Overview of gap between filled and empty levels and maximum atomic spin moment in point defects in crystals that contain tantalum

Calculated with PBEsol in GPAW 26.7.0, the gap between filled and empty levels and maximum atomic spin moment of 15 point defects in crystals that contain tantalum are collected in the table below.

```
crystal,crystal structure,defect,gap between filled and empty levels (eV),max. spin moment of an atom (μB)
TaFePb2O6,Fm-3m,"Zr-doped, cell of 40 atoms",0.000,3.85
Ta2CoO6,P4_2/mnm,"O vacancy (site 1 of 2), cell of 35 atoms",0.000,2.35
TaCu2AgSe4,P-42m,"Mo-doped, cell of 32 atoms",0.000,0.62
LuYTa2O8,C2,12.5% F,0.247,0.40
Ta2O5,Cmmm,20% P,0.000,0.31
Ba2LaTaO6,C2/m,"Ag-doped, cell of 40 atoms",0.291,0.31
TaNbAl2O8,Cm,"Ge-doped, cell of 36 atoms",0.018,0.29
LaLuTa2O8,C2,"La-on-Ta antisite (site 1 of 2), cell of 24 atoms",0.402,0.29
La2TaNbO8,C2,"As-doped, cell of 24 atoms",0.306,0.27
Ta3NbO10,Cm,10% N,0.808,0.24
YTaO4,P2/c,6.25% P,0.423,0.20
LiTaO3,Cmcm,8.33% F,0.017,0.19
TaBO4,I4_1/amd,"Si-doped, cell of 36 atoms",0.000,0.18
LaYTa2O8,P2,"Zr-doped, cell of 24 atoms",0.000,0.08
LaTaO4,Cmc2_1,"Hf-doped, cell of 24 atoms",0.000,0.07
```

Maximum atomic spin moment ranges from 0.07 μB for Hf-doped LaTaO4 to 3.85 μB for Zr-doped TaFePb2O6. In these data, gap between filled and empty levels and maximum atomic spin moment do not appear to be related in any clear way.